The values of density and volume per atom in the table come from PET-OMat-S calculations in UPET 0.3.1 on 14 crystals of two elements. The mean atomic mass does not come from the calculations but follows from the formula.

| crystal | structure | mean atomic mass (u) | density (g/cm³) | volume per atom (Å³) |
|---|---|---|---|---|
| Co3Ni | P-6m2 | 59 | 9.1 | 10.781 |
| MnNi5 | Cmmm | 58 | 8.7 | 11.105 |
| AlNi | Pnma | 43 | 5.8 | 12.232 |
| AlCo | NiAs type | 43 | 5.8 | 12.348 |
| NiW | R-3m | 121 | 14.6 | 13.822 |
| V5S4 | I4/m | 43 | 5.0 | 14.160 |
| VAl | P4/mmm | 39 | 4.5 | 14.280 |
| W3Mo | R-3m | 162 | 16.7 | 16.079 |
| TiW3 | C2/m | 150 | 15.4 | 16.107 |
| TiW | Cmm2 | 116 | 11.7 | 16.377 |
| Ti3Ag5 | P4/mmm | 85 | 8.2 | 17.381 |
| CeSi | Pnma | 84 | 6.0 | 23.280 |
| TaGe | zinc blende | 127 | 8.4 | 24.941 |
| CuI | wurtzite | 95 | 5.7 | 27.829 |

Where the mean atomic mass is higher, the density is usually higher too. An exception is CuI, whose mean atomic mass of 95 u is higher than that of MnNi5 (58 u), while its density, 5.7 g/cm³, is lower than that of MnNi5, 8.7 g/cm³. Although the atoms of CuI are heavier than those of MnNi5, CuI has the lower density. Density is mean atomic mass over volume per atom, and the volume per atom of CuI (27.829 Å³) exceeds that of MnNi5 (11.105 Å³).